### Calculated substitution energy and density of states near the Fermi level for point defects in crystals that contain sulfur

This table holds substitution energy and density of states near the Fermi level for 8 point defects in crystals that contain sulfur. The values come from rVV10 calculations run in VASP 6.6.1.

| crystal | crystal structure | defect | substitution energy (eV) | DOS within 0.4 eV of the Fermi level (states/eV per atom) |
|---|---|---|---|---|
| NbS3 | P-1 | Ta-doped, cell of 32 atoms | 0.2 | 0.190 |
| NbSnSeS3 | Cm | N-doped, cell of 36 atoms | 1.4 | 0.245 |
| NbVS4 | P-6m2 | W-doped, cell of 24 atoms | 0.7 | 0.512 |
| Pt5Se8S2 | Cm | Cr-doped, cell of 30 atoms | −0.2 | 0.228 |
| NbSn2S6 | P-3m1 | Se-doped, cell of 36 atoms | 0.4 | 0.262 |
| PdS2 | Pbca | Cl-doped, cell of 24 atoms | 0.4 | 0.261 |
| NbMoS4 | Cm | P-doped, cell of 36 atoms | 1.9 | 0.556 |
| NbS2 | P6_3/mmc | Sb-doped, cell of 24 atoms | 4.2 | 0.604 |

In most pairs, the crystal with the higher density of states near the Fermi level also has the higher substitution energy. Se-doped NbSn2S6 and N-doped NbSnSeS3 go against this. The density of states near the Fermi level is 0.262 states/eV per atom for Se-doped NbSn2S6 and 0.245 states/eV per atom for N-doped NbSnSeS3, while the substitution energy is 0.4 eV for Se-doped NbSn2S6 and 1.4 eV for N-doped NbSnSeS3, so Se-doped NbSn2S6 has the lower substitution energy despite its higher density of states near the Fermi level. Defects are neutral throughout, and each energy is for atoms exchanged with the pure elements.